Computed change in volume per atom and distance to the site's neighbours for point defects in crystals that contain germanium

For 11 point defects in crystals that contain germanium, the change in volume per atom and distance to the site's neighbours were calculated with MACE-MPA-0, using MACE. The results are given in the following table.

```
crystal	crystal structure	defect	change in volume (%)	mean distance to neighbours (Å)
Si5Ge6Sn	P3m1	C-doped, cell of 48 atoms	-1.9	2.064
BeGeP2	I-42d	B-doped, cell of 32 atoms	-1.9	2.046
Si2Ge3Sn5	R3m	Al-doped, cell of 30 atoms	-1.3	2.656
Hf3Ge2	P4/mbm	Ti-doped, cell of 30 atoms	-0.7	2.745
SiGe7	P-43m	P-doped, cell of 32 atoms	-0.5	2.405
SiGe3	P3m1	As-doped, cell of 32 atoms	0.2	2.535
GeTe	R3m	Pb-doped, cell of 54 atoms	1.0	3.206
Ni4Si3Ge	Pm	As-doped, cell of 32 atoms	1.1	2.515
Ge3N4	P6_3/m	Cu-doped, cell of 42 atoms	1.1	1.923
SiGe5N8	R-3m	O-doped, cell of 28 atoms	1.6	2.044
Si2Ge3C	P3m1	Sb-doped, cell of 24 atoms	3.0	2.576
```

Within this set of crystals, the change in volume per atom and the distance to the site's neighbours showed no clear connection.